Crystals that contain mercury compared by effective hole mass, mean nearest-neighbour distance, density and minimum direct gap

The table lists effective hole mass, mean nearest-neighbour distance, density and minimum direct gap for 12 crystals that contain mercury, all computed with r2SCAN+rVV10 in the unnamed code.

| crystal | structure | hole mass (mₑ) | mean nearest-neighbour distance (Å) | density (g/cm³) | minimum direct gap (eV) |
|---|---|---|---|---|---|
| MgHgI4 | P-4m2 | 0.8 | 2.78 | 5.0 | 2.1 |
| Cd4HgS5 | Imm2 | 0.3 | 2.53 | 5.4 | 1.1 |
| ZnHgI4 | P-4m2 | 0.6 | 2.72 | 5.6 | 2.0 |
| Ca3HgO4 | P4/mmm | 0.6 | 2.36 | 5.8 | 1.4 |
| Zn2HgS3 | P1 | 0.6 | 2.35 | 6.1 | 1.4 |
| HgPbI4 | R-3m | 0.9 | 3.13 | 6.5 | 1.9 |
| HgPbS2 | P3m1 | 0.7 | 2.62 | 6.6 | 1.1 |
| Hg2Pb2SeS3 | R3m | 0.6 | 2.65 | 6.7 | 1.0 |
| Zn2HgSe3 | P1 | 0.5 | 2.47 | 7.1 | 0.9 |
| Zn2HgTe3 | P1 | 0.3 | 2.67 | 7.3 | 0.7 |
| HgSnPb4S6 | P-3m1 | 0.3 | 2.90 | 7.5 | 0.5 |
| HgSnPb4Se6 | P-3m1 | 0.2 | 3.00 | 8.2 | 0.4 |

HgSnPb4Se6 has the highest density (8.2 g/cm³), MgHgI4 the lowest (5.0 g/cm³). A larger minimum direct gap usually goes with a lower density. An exception: HgPbI4 has a larger minimum direct gap than Cd4HgS5 (1.9 eV, 1.1 eV), and still its density is higher (6.5 g/cm³, 5.4 g/cm³).